## Data set: effective electron mass, band gap and density of crystals that contain sulfur

VASP was used with PBEsol to calculate the effective electron mass, band gap and density of the 10 crystals that contain sulfur tabulated below. The mean atomic mass is not a calculated result. It follows directly from the chemical formula.

```
crystal           electron mass (mₑ)  mean atomic mass (u)  band gap (eV)  density (g/cm³)
ZnCdC4S4N4 (I-4)                 2.5                 29.29          3.548             2.39
Na3Y2InS6 (C2/m)                 0.5                 46.16          1.865             3.53
LiGaS2 (Amm2)                    0.2                 35.20          1.849             3.13
NbCu3Se3S (R3m)                  1.1                 69.06          1.352             5.36
Al3GaS6 (R-3)                    0.2                 34.30          1.262             3.18
CaSnS2 (R-3m)                    0.3                 55.73          1.112             3.94
Mg4TeSeS2 (Imma)                 0.3                 45.99          0.742             3.79
ZnCd6Te6S (Cm)                   0.1                109.82          0.578             5.75
TaNbS5 (P2/m)                    0.4                 62.02          0.457             4.02
TiPt2SnS8 (C2/m)                 0.4                 67.77          0.309             5.52
```

On the whole, density and band gap move in opposite directions: where the density is higher, the band gap tends to be smaller. One counter-example is NbCu3Se3S, whose density of 5.36 g/cm³ is higher than the 3.79 g/cm³ of Mg4TeSeS2. Even so, its band gap is larger, at 1.352 eV compared with 0.742 eV. ZnCdC4S4N4 has the largest band gap of all entries, at 3.548 eV. At the other end is TiPt2SnS8, with 0.309 eV.